Calculated values of elastic constant C13, elastic constant C11 and density for 9 crystals of space group P3m1 follow. Method: PET-OMat-S+D3(BJ), program: UPET. The mean atomic mass is not a calculated result. It follows from the formula.

| crystal | C13 (GPa) | C11 (GPa) | mean atomic mass (u) | density (g/cm³) |
|---|---|---|---|---|
| Cd3HgSeS3 | 40.25 | 77.0 | 89 | 5.64 |
| Ca2PI | 21.44 | 59.7 | 60 | 3.12 |
| CaMg2BiP | 27.84 | 90.1 | 66 | 4.40 |
| Zn2CdTe2Se | 32.23 | 68.5 | 96 | 5.64 |
| HgPbI4 | 8.75 | 20.5 | 153 | 6.55 |
| GaIn3Te2S2 | 13.91 | 63.8 | 92 | 5.19 |
| Ga3AsN4 | 65.54 | 250.5 | 43 | 5.64 |
| Ga2Tl2Se3S | 12.87 | 64.4 | 102 | 6.35 |
| Al2Ga4As3P3 | 33.52 | 136.0 | 54 | 4.18 |

The elastic constant C11 is highest for Ga3AsN4 at 250.5 GPa and lowest for HgPbI4 at 20.5 GPa. As a rule, the entries with higher elastic constants C11 also show higher elastic constants C13. Compare Ga2Tl2Se3S with Ca2PI: elastic constant C11 64.4 GPa and 59.7 GPa, elastic constant C13 12.87 GPa and 21.44 GPa. Here the higher elastic constant C11 comes with the lower elastic constant C13. Averaged over the 4 crystals that contain gallium, the elastic constant C11 is 128.7 GPa. The remaining entries average 63.2 GPa.

Not all of these crystals need be possible to make. Calculations like these cannot tell, and some of the crystals exist only on paper.